We ran r2SCAN+rVV10 calculations in VASP for 19 crystals of space group P3m1, and the table shows the resulting net spin moments per atom. We started from structures that had been relaxed with PBEsol. The mean atomic mass is not a calculated result. It follows directly from the formula.

| crystal | mean atomic mass (u) | net moment per atom (μB) |
|---|---|---|
| TiAlN2 | 25.7 | 0.05 |
| MgCoO2 | 28.8 | 0.75 |
| CrMoN2 | 44.0 | 0.46 |
| GdScO3 | 50.0 | 1.40 |
| HfTiCrN3 | 53.4 | 0.00 |
| Mn2AsCl | 55.1 | 2.38 |
| Fe6Si3Ge2Sn | 56.9 | 0.91 |
| CoNiCu | 60.4 | 0.81 |
| VGeSnC | 63.6 | 0.44 |
| Co5Ni4Pd | 63.6 | 1.24 |
| Co5Ni4Ag | 63.7 | 1.20 |
| MnMoAsP | 64.2 | 0.60 |
| Co3NiSiPb | 78.5 | 0.61 |
| Fe6Si3SnPb2 | 79.4 | 1.00 |
| CoRu | 80.0 | 1.09 |
| CoNi2Cu2Pt | 83.1 | 0.54 |
| MnWAsP | 86.2 | 0.60 |
| NiCuPt | 105.8 | 0.31 |
| CoIrMo2 | 110.8 | 0.32 |

Among the crystals in the table, Mn2AsCl has the largest net spin moment per atom at 2.38 μB, and HfTiCrN3 has the smallest at 0.00 μB. If you compare net spin moment per atom with mean atomic mass row by row, no consistent trend shows up. Of the crystals in the table, 3 contain nitrogen. Their mean net spin moment per atom is 0.17 μB, while the rest average 0.89 μB.